Crystals that contain lanthanum and their shear modulus and bulk modulus

For this table we took 7 crystals that contain lanthanum and ran PET-OMat-S calculations in UPET to get their shear modulus and bulk modulus.

\begin{tabular}{lrrr}
\hline
crystal & structure & shear modulus (GPa) & bulk modulus (GPa) \\
\hline
Ca3LaIn4 & I-4m2 & 21 & 36.84 \\
LaInAs & I4\_1md & 21 & 43.45 \\
RbLaSi4 & C222\_1 & 24 & 55.15 \\
LaCeFe2Ge2 & P4mm & 24 & 62.32 \\
La4MnFe3Si4 & I-42m & 36 & 64.71 \\
LaScBi2O6 & R3 & 23 & 77.73 \\
La4Al12CuAgAu2 & I4mm & 46 & 80.94 \\
\hline
\end{tabular}

Looking down the bulk modulus column, La4Al12CuAgAu2 came out on top with 80.94 GPa, while Ca3LaIn4 was at the other end with 36.84 GPa. Crystals whose bulk modulus was higher usually had a shear modulus that was higher as well, with some exceptions. An exception we marked was LaScBi2O6. Its bulk modulus of 77.73 GPa was higher than the 55.15 GPa of RbLaSi4, but its shear modulus of 23 GPa came out lower than the 24 GPa of RbLaSi4.